Data brief on films with (11-20) faces: ionisation energy and band gap

The table lists 9 films with (11-20) faces with their ionisation energy and band gap. I calculated all values with r2SCAN in VASP. Structures had been relaxed with PBEsol prior to these runs.

```
crystal            crystal structure    film  ionisation energy (eV)  band gap (eV)
Al2O3(11-20)                    R-3c   7.2 Å                   7.245           3.90
MgZnSeS(11-20)                   R3m  10.0 Å                   6.152           2.88
AlInP2(11-20)                    R3m  10.0 Å                   5.695           1.36
AlInAsP(11-20)                   R3m   8.2 Å                   5.576           1.57
LiInO2(11-20)                   R-3m   7.9 Å                   5.540           1.89
AlGa4As3P2(11-20)                R3m   7.9 Å                   5.433           1.35
AlBN2(11-20)                    P3m1   4.3 Å                   5.106           2.34
Ga2SbAs(11-20)                   R3m   8.3 Å                   4.935           1.01
Ge7C(11-20)                     P3m1   7.6 Å                   4.702           0.28
```

The ionisation energy is highest for Al2O3(11-20) and lowest for Ge7C(11-20), at 7.245 eV and 4.702 eV respectively. As a rule, the band gap is larger where the ionisation energy is higher, with some exceptions. Compare AlInP2(11-20) with AlBN2(11-20): AlInP2(11-20) has the higher ionisation energy (5.695 eV versus 5.106 eV), but a band gap (1.36 eV) that is smaller than that of AlBN2(11-20) (2.34 eV).